The table below lists the densities of states near the Fermi level of 6 crystals of space group Pmn2_1, as calculated with PBE in GPAW. These calculations start from structures relaxed in a preceding step with r2SCAN. The mean atomic mass is taken from the chemical formula and does not depend on the calculations.

| crystal | mean atomic mass (u) | DOS within 0.2 eV of the Fermi level (states/eV per atom) |
|---|---|---|
| PdPtSi2 | 89.42 | 0.239 |
| Pt2SiSn | 134.24 | 0.281 |
| InPd2Sb | 112.36 | 0.285 |
| Ag2SiSn | 90.63 | 0.387 |
| TiPtSiGe | 85.92 | 0.410 |
| InPd2Bi | 134.16 | 0.439 |

Sorting the table by density of states near the Fermi level does not bring the mean atomic mass into any recognisable order. The highest density of states near the Fermi level in this set belongs to InPd2Bi (0.439 states/eV per atom), and the lowest density of states near the Fermi level belongs to PdPtSi2 (0.239 states/eV per atom).